We used Quantum ESPRESSO with PBEsol to calculate the outward shift of the neighbours and maximum gap near the Fermi level of 11 point defects in crystals that contain scandium, and the table summarizes what came out.

\begin{tabular}{lrrrr}
\hline
crystal & crystal structure & defect & mean outward shift of neighbours (Å) & max. gap near the Fermi level (eV) \\
\hline
ScAl2InO6 & R3 & Al vacancy (site 2 of 2), cell of 39 atoms & 0.19 & 3.3 \\
ScAlN2 & P3m1 & Sc-on-Al antisite, cell of 36 atoms & 0.13 & 3.3 \\
Sc2O3 & R-3c & O vacancy, cell of 39 atoms & 0.03 & 3.2 \\
ScInN2 & I4\_1/amd & In-on-Sc antisite, cell of 32 atoms & 0.04 & 1.5 \\
YScAlInN4 & P2/m & Y-on-Sc antisite, cell of 32 atoms & 0.07 & 1.4 \\
ScAlInN3 & P3m1 & N vacancy (next to 3 In and 3 Sc), cell of 23 atoms & 0.00 & 1.3 \\
Sc2SnPbO6 & R3 & Sc vacancy (site 1 of 2), cell of 29 atoms & 0.25 & 1.1 \\
MgSc4ZnS8 & F-43m & S vacancy (next to 1 Mg and 3 Sc), cell of 27 atoms & -0.12 & 0.9 \\
ScInCu2O4 & P-3m1 & In-on-Sc antisite, cell of 32 atoms & 0.05 & 0.8 \\
Sc4InN5 & C2/m & N vacancy (next to 1 In and 5 Sc), cell of 29 atoms & 0.06 & 0.4 \\
Sc3GaN4 & Pmmm & N vacancy (site 2 of 3), cell of 31 atoms & 0.06 & 0.3 \\
\hline
\end{tabular}

Within this table, the outward shift of the neighbours and the maximum gap near the Fermi level show no clear relation to each other. The 4 crystals that contain aluminium have a mean maximum gap near the Fermi level of 2.3 eV, compared with 1.2 eV for the others.